The table below lists the longitudinal speed of sound, elastic constant C11 and maximum zone-centre phonon frequency without LO shift of 17 crystals that contain copper, calculated with MEAM in LAMMPS.

```
crystal             longitudinal speed of sound (km/s)  C11 (GPa)  max. phonon at Γ, no LO shift (cm⁻¹)
Cu4Pd (I4/m)                                     4.720     209.09                                   210
Cu3Pt2 (R-3m)                                    4.285     299.07                                   210
Cu4Pt (R-3m)                                     4.492     274.00                                   210
CuAg (R-3m)                                      4.457     179.39                                   212
CoCu2 (I4/mmm)                                   5.238     254.47                                   213
CoCu2 (P-3m1)                                    5.347     274.50                                   217
CoCu3 (Cu3Au type)                               5.204     206.60                                   223
Co2Cu (I4/mmm)                                   5.643     288.85                                   226
CoCu (WC type)                                   5.673     297.35                                   230
CoCu (R-3m)                                      5.718     302.19                                   231
CoCu (NiAs type)                                 5.729     296.05                                   231
Co2Cu (CdI2 type)                                5.705     306.96                                   246
Co2Cu (P-3m1)                                    5.705     306.96                                   246
CoCu (P4/nmm)                                    5.145     200.46                                   250
NiCu4 (R-3m)                                     5.054     253.52                                   250
Co5Cu (P-6m2)                                    5.834     317.22                                   267
CoCu2 (fluorite)                                 4.801     162.23                                   275
```

In most cases, a crystal with a higher elastic constant C11 than another also has the higher longitudinal speed of sound of the two. The tendency does not hold for Cu3Pt2 and CoCu3: Cu3Pt2 has the higher elastic constant C11 of the two, 299.07 GPa against 206.60 GPa, but its longitudinal speed of sound, 4.285 km/s, is lower than that of CoCu3, 5.204 km/s.

Similarly, Cu4Pt has a higher elastic constant C11 than CoCu (P4/nmm) (274.00 GPa and 200.46 GPa, respectively), whereas its longitudinal speed of sound is lower, at 4.492 km/s against 5.145 km/s for CoCu (P4/nmm). The highest elastic constant C11 belongs to Co5Cu (317.22 GPa), the lowest to CoCu2 (fluorite) (162.23 GPa).